Table of formation energy and density for crystals that contain potassium

The following table gives calculated values of formation energy and density for 12 crystals that contain potassium. All calculations used PBE and were run in ABINIT 10.8.3.

```
crystal   structure  formation energy (eV/atom)  density (g/cm³)
K3P        P6_3/mmc                      -0.232             1.70
KI        CsCl type                      -1.538             3.36
K2PtI6        Fm-3m                      -0.886             4.63
KAgMo2C2      P-6m2                       0.493             6.34
K2TaSbO6      Fm-3m                      -2.060             6.12
K3Bi          Fm-3m                      -0.362             3.26
KF        rock salt                      -2.705             2.43
K2PtCl6       Fm-3m                      -1.268             3.21
KNbSO2         P4mm                      -1.988             3.43
K2PtBr6       Fm-3m                      -1.097             4.23
KCl        P6_3/mmc                      -1.965             1.55
K2PtH6        Fm-3m                      -0.411             3.32
```

The formation energy is highest for KAgMo2C2 and lowest for KF, at 0.493 eV/atom and -2.705 eV/atom respectively. The density and the formation energy show no clear relation in this table.

PBE usually gives volumes slightly larger than measured, and therefore densities slightly too low.